## Calculated net spin moment per atom and degree of spin polarisation near the Fermi level of crystals that contain platinum

Calculations with PW91 in FLEUR MaX-R8.1 give the net spin moment per atom and degree of spin polarisation near the Fermi level of the 10 crystals that contain platinum listed below. The geometries are those obtained by relaxing each crystal with PBEsol. The column of mean atomic masses is derived from the formulas rather than computed.

```
crystal                net moment per atom (μB)  degree of spin polarisation (%)  mean atomic mass (u)
Fe2CoCu3Pt2 (Pmm2)                         1.04                             60.0                 93.93
MnCoNi3Pt3 (P4mm)                          1.00                             48.2                109.40
Co3Cu4Pt (P3m1)                            0.60                             45.5                 78.26
Fe2CoNi3Pt2 (Pmm2)                         1.29                             43.0                 92.11
Fe2NiPt (Pmmm)                             1.60                             40.2                 91.37
VPt3 (I4/mmm)                              0.14                             30.1                159.05
MnFeNi3Pt3 (P4mm)                          1.16                             26.2                109.01
MnPtSn (half-Heusler)                      1.18                             20.6                122.91
FePt3B4 (Cm)                               0.04                             20.5                 85.54
Fe2CoPt2Ru3 (Pmm2)                         0.74                              4.4                108.00
```

No clear connection between the degree of spin polarisation near the Fermi level and the net spin moment per atom appears among these crystals. The degree of spin polarisation near the Fermi level hardly separates MnPtSn from FePt3B4 (20.6 % against 20.5 %). Their net spin moments per atom, 1.18 μB and 0.04 μB, differ clearly. The 4 crystals that contain nickel have a mean net spin moment per atom of 1.26 μB, the others one of 0.62 μB. Not all of these crystals are necessarily accessible. Calculations like these cannot decide that, and some structures exist only on paper.